Calculations with PBEsol in VASP provide the minimum direct gap, volume per atom and formation energy of 9 crystals that contain indium, which are set out in the table below. Whereas the other quantities were calculated, the mean atomic mass is obtained directly from the formula of each crystal.

\begin{tabular}{lrrrrr}
\hline
crystal & structure & minimum direct gap (eV) & mean atomic mass (u) & volume per atom (Å³) & formation energy (eV/atom) \\
\hline
MgGaInTe4 & I-4 & 1.2 & 103 & 32.670 & -0.4359 \\
Al4In4Sb5As3 & Pmm2 & 0.2 & 88 & 29.283 & -0.1467 \\
Al2In3As5 & Cm & 0.4 & 77 & 25.922 & -0.2823 \\
AlIn5N6 & P31m & 0.3 & 57 & 14.514 & -0.2616 \\
VInCd2O6 & C2/m & 1.2 & 49 & 11.633 & -1.6244 \\
In2GeSnO7 & Cm & 1.7 & 48 & 13.815 & -1.6542 \\
Ga6InN7 & R-3m & 0.8 & 45 & 9.857 & -0.1114 \\
Zn2AlInO5 & P6\_3/mmc & 1.6 & 39 & 11.408 & -1.9868 \\
Sc2AlInN4 & Pmmm & 0.8 & 36 & 10.889 & -1.2411 \\
\hline
\end{tabular}

Of all the crystals listed, MgGaInTe4 shows the largest volume per atom (32.670 Å³), while the smallest volume per atom belongs to Ga6InN7 (9.857 Å³). On the whole, crystals with a higher mean atomic mass also tend to have a larger volume per atom, although the tendency is not without exceptions. VInCd2O6 runs against this tendency: its mean atomic mass of 49 u is higher than that of In2GeSnO7 (48 u), yet its volume per atom, 11.633 Å³, is smaller than the 13.815 Å³ found for In2GeSnO7. Taken as a group, the 3 crystals that contain nitrogen show a mean volume per atom of 11.753 Å³, compared with 20.788 Å³ for the others.